**Crystals that contain oxygen: effective electron mass and band gap**

For 7 crystals that contain oxygen, the table reports the effective electron mass and band gap, computed at the rSCAN level in VASP 6.6.1. The crystal structures were relaxed beforehand with r2SCAN.

| crystal | electron mass (mₑ) | band gap (eV) |
|---|---|---|
| SrCaHf2O6 (P4/mmm) | 0.502 | 4.280 |
| HfWO5 (Pm) | 0.740 | 1.843 |
| BaLa2FeO6 (R-3) | 2.151 | 0.777 |
| NaCu7O4 (C2/m) | 1.322 | 1.057 |
| LuTaO4 (C2/m) | 1.061 | 4.267 |
| LiCu7O4 (C2/m) | 1.671 | 1.093 |
| Ba3Ga2O6 (I4/mmm) | 0.382 | 1.342 |

Within the table, the effective electron mass is largest for BaLa2FeO6, at 2.151 mₑ, and smallest for Ba3Ga2O6, at 0.382 mₑ. In general, a larger effective electron mass is accompanied by a smaller band gap, with some exceptions. One case that departs from this is LuTaO4, whose effective electron mass of 1.061 mₑ exceeds the 0.382 mₑ of Ba3Ga2O6, while its band gap of 4.267 eV is larger than the 1.342 eV of Ba3Ga2O6.